Results for crystals of three elements: formation energy and shear modulus

Each row of the table is one of 15 crystals of three elements. The columns hold formation energy and shear modulus, and these were computed in UPET with PET-MAD-S 1.6.

```
crystal       structure  formation energy (eV/atom)  shear modulus (GPa)
AlTlBi2          P4/mmm                       0.165                  8.3
CsKSe3           Cmc2_1                      -0.987                  9.0
Li3Zn2Bi2          C2/m                      -0.334                 13.3
AlInBi2            Pmmm                       0.159                 21.1
BaCa2F6           P-3m1                      -4.201                 29.1
WMoS6            P4/mmm                      -0.141                 33.6
TaSF2            P4/mmm                      -2.206                 43.2
Al5InP6            Pmm2                      -0.669                 43.8
ScAuSn     half-Heusler                      -0.839                 43.9
HfNbV4             R-3m                       0.017                 48.7
NbAl10W            P312                      -0.208                 66.5
Nb2V2N5              Cm                      -1.182                135.0
TiNb2Si6           C222                      -0.535                136.9
Si7SnC8            P3m1                      -0.122                155.7
TaMoC2            P-6m2                      -0.286                161.9
```

We find no clear trend connecting shear modulus and formation energy for these crystals. The highest formation energy in this set belongs to AlTlBi2, and the lowest formation energy belongs to BaCa2F6. Their values are 0.165 eV/atom and -4.201 eV/atom.